Surface energy and mean nearest-neighbour distance of films with (110) faces

We calculated the surface energy and mean nearest-neighbour distance of 17 films with (110) faces with rigid-ion Morse in LAMMPS. The table gives the values.

```json
[
  {"crystal": "SiGeO4(110)", "crystal structure": "I4_1md", "film": "8.7 Å", "surface energy (J/m²)": 1.9, "mean nearest-neighbour distance (Å)": 1.7113},
  {"crystal": "Li2O(110)", "crystal structure": "antifluorite", "film": "8.2 Å", "surface energy (J/m²)": 0.9, "mean nearest-neighbour distance (Å)": 1.9712},
  {"crystal": "CaO(110)", "crystal structure": "rock salt", "film": "6.8 Å", "surface energy (J/m²)": 1.5, "mean nearest-neighbour distance (Å)": 2.3370},
  {"crystal": "TiO2(110)", "crystal structure": "I4_1/amd", "film": "6.7 Å", "surface energy (J/m²)": 2.2, "mean nearest-neighbour distance (Å)": 1.8352},
  {"crystal": "Ca2Ge3O8(110)", "crystal structure": "C2/m", "film": "15.4 Å", "surface energy (J/m²)": 1.3, "mean nearest-neighbour distance (Å)": 1.8749},
  {"crystal": "SrO(110)", "crystal structure": "rock salt", "film": "5.4 Å", "surface energy (J/m²)": 1.1, "mean nearest-neighbour distance (Å)": 2.5344},
  {"crystal": "BaSrO2(110)", "crystal structure": "P4/mmm", "film": "10.9 Å", "surface energy (J/m²)": 0.5, "mean nearest-neighbour distance (Å)": 2.6160},
  {"crystal": "Sr2SnO4(110)", "crystal structure": "Cmce", "film": "13.0 Å", "surface energy (J/m²)": 1.4, "mean nearest-neighbour distance (Å)": 2.1488},
  {"crystal": "ZrTiO4(110)", "crystal structure": "Pmc2_1", "film": "7.1 Å", "surface energy (J/m²)": 0.8, "mean nearest-neighbour distance (Å)": 1.8859},
  {"crystal": "MnNiO2(110)", "crystal structure": "P4/mmm", "film": "4.4 Å", "surface energy (J/m²)": 1.0, "mean nearest-neighbour distance (Å)": 2.1034},
  {"crystal": "Li2SiO3(110)", "crystal structure": "Cmc2_1", "film": "9.3 Å", "surface energy (J/m²)": 1.0, "mean nearest-neighbour distance (Å)": 1.6976},
  {"crystal": "MgO(110)", "crystal structure": "rock salt", "film": "10.4 Å", "surface energy (J/m²)": 2.0, "mean nearest-neighbour distance (Å)": 2.0733},
  {"crystal": "Mg3ZnO4(110)", "crystal structure": "P4/mmm", "film": "6.4 Å", "surface energy (J/m²)": 1.1, "mean nearest-neighbour distance (Å)": 2.0962},
  {"crystal": "MgZn4O5(110)", "crystal structure": "I4/mmm", "film": "4.3 Å", "surface energy (J/m²)": 1.0, "mean nearest-neighbour distance (Å)": 2.0784},
  {"crystal": "MgZnO2(110)", "crystal structure": "P4/mmm", "film": "10.6 Å", "surface energy (J/m²)": 1.1, "mean nearest-neighbour distance (Å)": 2.0939},
  {"crystal": "ZnO(110)", "crystal structure": "zinc blende", "film": "11.3 Å", "surface energy (J/m²)": 1.3, "mean nearest-neighbour distance (Å)": 1.9346},
  {"crystal": "Zn2SiO4(110)", "crystal structure": "I-42d", "film": "12.4 Å", "surface energy (J/m²)": 1.4, "mean nearest-neighbour distance (Å)": 1.6989}
]
```

Comparing the surface energy with the mean nearest-neighbour distance gave no clear pattern for the crystals in the table. The largest mean nearest-neighbour distance in the table was found for BaSrO2(110) (2.6160 Å), the smallest mean nearest-neighbour distance for Li2SiO3(110) (1.6976 Å).